## Maximum atomic spin moment and maximum gap near the Fermi level of point defects in crystals that contain silicon

The table lists the maximum atomic spin moment and maximum gap near the Fermi level of 6 point defects in crystals that contain silicon. All values were calculated with AM05 in Quantum ESPRESSO. All structures had already been relaxed with PBEsol. This is a different method from the one used for the values.

```
crystal	crystal structure	defect	max. spin moment of an atom (μB)	max. gap near the Fermi level (eV)
SiGe5N8	Pm	Ge vacancy (site 4 of 5), cell of 27 atoms	0.59	1.9
SiGe2SnO8	Cmmm	Ge vacancy, cell of 23 atoms	0.47	1.9
Si3N4	P6_3/m	N vacancy (site 1 of 2), cell of 41 atoms	0.05	2.4
TiSiO4	F-43m	Bi-doped, cell of 24 atoms	0.16	3.0
ZrHfSi2O8	I-4	Cl-doped, cell of 24 atoms	0.27	3.9
Al2SiO5	P-1	Si vacancy (site 1 of 2), cell of 31 atoms	0.74	4.6
```

In this table, the maximum atomic spin moment and the maximum gap near the Fermi level show no clear relation.